**The band gap, ionisation energy and electron affinity of films with (11-20) faces that contain arsenic**

The following table presents calculated values of the band gap, ionisation energy and electron affinity for 7 films with (11-20) faces that contain arsenic. The calculations were performed in GPAW 26.7.0 with SCAN. The crystal structures used in these calculations had previously been relaxed with PBEsol.

| crystal | crystal structure | film | band gap (eV) | ionisation energy (eV) | electron affinity (eV) |
|---|---|---|---|---|---|
| Al2GaAs3(11-20) | P3m1 | 4.0 Å | 2.017 | 5.724 | 3.706 |
| Al2GaAs2P(11-20) | P3m1 | 4.0 Å | 2.151 | 5.866 | 3.715 |
| AlGa2As2P(11-20) | P3m1 | 7.9 Å | 1.332 | 5.461 | 4.129 |
| Al2GaAsP2(11-20) | P3m1 | 7.8 Å | 1.475 | 5.732 | 4.257 |
| GaBAs2(11-20) | R3m | 7.4 Å | 0.842 | 5.237 | 4.394 |
| GaTlAsP(11-20) | R3m | 6.2 Å | 0.548 | 5.208 | 4.660 |
| Ga2AsP(11-20) | R3m | 5.9 Å | 0.461 | 5.402 | 4.941 |

- The band gap and the electron affinity tend to move in opposite directions: crystals with a larger band gap mostly show a smaller electron affinity.
- Compared with Al2GaAs3(11-20), Al2GaAs2P(11-20) has the larger band gap (2.151 eV against 2.017 eV) and nevertheless the larger electron affinity (3.715 eV against 3.706 eV), contrary to the tendency.
- A mean electron affinity of 3.952 eV is found for the 4 crystals that contain aluminium, compared with 4.665 eV for the rest of the table.
- The electron affinity ranges from 3.706 eV for Al2GaAs3(11-20) to 4.941 eV for Ga2AsP(11-20).